We calculated the volume per atom and density of 7 crystals that contain aluminium with MACE-MPA-0 as implemented in MACE, and the values are collected in the table. Unlike the other columns, the mean atomic mass was derived from the chemical formula rather than from the calculations.

```
crystal    structure  volume per atom (Å³)  density (g/cm³)  mean atomic mass (u)
AlCuH4          Cmmm                   8.4              3.1                 15.76
AlBP2            R3m                  16.1              2.6                 24.93
TiAlN           P31m                  11.5              4.3                 29.62
AlGa7P8        P-4m2                  20.9              3.8                 47.68
AlCu3           Pmmn                  12.4              7.3                 54.41
TiAl2Ni2W       Imm2                  13.3              8.4                 67.18
LuAlBi2O6     P4/mmm                  13.1              9.0                 71.59
```

In most cases, a higher mean atomic mass was accompanied by a higher density. Compared with AlCuH4, AlBP2 had a higher mean atomic mass (24.93 u against 15.76 u) but a lower density (2.6 g/cm³ against 3.1 g/cm³), contrary to the trend. AlBP2 has heavier atoms than AlCuH4 but is still less dense. The reason is that its atoms take up more room, at 16.1 Å³ per atom compared with 8.4 Å³. The density ranged from 2.6 g/cm³ for AlBP2 to 9.0 g/cm³ for LuAlBi2O6.